The table lists the volume per atom, effective electron mass and effective hole mass of 6 crystals that contain lutetium, all calculated with r2SCAN+D3(BJ) in the unnamed code.

```
crystal    structure  volume per atom (Å³)  electron mass (mₑ)  hole mass (mₑ)
Lu2GeTe        I-42d                34.965                 0.8             0.6
LuYIn2O6        Imm2                13.103                 0.4             1.3
LuYSe2F2        R-3m                20.304                 0.5             0.4
LaLuO3         P-6m2                19.845                 0.5             1.8
Lu4TeSeC2        R3m                24.840                 0.4             0.6
LaLuAl2O6      P-3m1                12.274                 0.4             2.1
```

- Of the crystals in the table, Lu2GeTe had the largest volume per atom, at 34.965 Å³, and LaLuAl2O6 the smallest, at 12.274 Å³.
- Crystals with a larger volume per atom mostly had a smaller effective hole mass.
- One counterexample was Lu2GeTe, whose volume per atom of 34.965 Å³ was larger than that of LuYSe2F2, at 20.304 Å³. Its effective hole mass, 0.6 mₑ, was nevertheless larger than the 0.4 mₑ found for LuYSe2F2.
- Splitting the table into the 3 crystals that contain oxygen and the rest gave mean volumes per atom of 15.074 Å³ and 26.703 Å³.